Calculated bulk modulus and elastic constant C13 of crystals that contain phosphorus

This page collects calculated bulk modulus and elastic constant C13 for 13 crystals that contain phosphorus. The calculations used PBE+D3(BJ) as implemented in VASP 6.6.1. These calculations say nothing about whether each crystal can be made. Some of them have never been more than hypothetical.

| crystal | structure | bulk modulus (GPa) | C13 (GPa) |
|---|---|---|---|
| ZrPI | P3m1 | 32.5 | 7.9 |
| TiPBr | P3m1 | 36.5 | 8.4 |
| ZrPCl | P3m1 | 32.3 | 8.5 |
| Zn2PBr | P3m1 | 37.4 | 10.2 |
| Cd2PI | R3m | 29.8 | 11.3 |
| AsPTe2Se | R3m | 45.4 | 26.2 |
| BiPTe2Se | R3m | 43.2 | 29.0 |
| WPBr | R3m | 68.4 | 30.1 |
| As3P | R-3m | 57.4 | 31.5 |
| WMoP2Cl2 | P-6m2 | 67.6 | 33.0 |
| AlP | R-3m | 79.7 | 37.6 |
| Al3As2P | I-4m2 | 78.2 | 59.2 |
| InBPN | R3m | 133.0 | 61.3 |

The bulk modulus mostly follows the elastic constant C13. A crystal whose elastic constant C13 is higher usually also has a higher bulk modulus. Compare Cd2PI and TiPBr: the elastic constant C13 of Cd2PI is higher (11.3 GPa against 8.4 GPa), while its bulk modulus of 29.8 GPa is lower than the 36.5 GPa of TiPBr. The bulk modulus is highest for InBPN and lowest for Cd2PI, with values of 133.0 GPa and 29.8 GPa.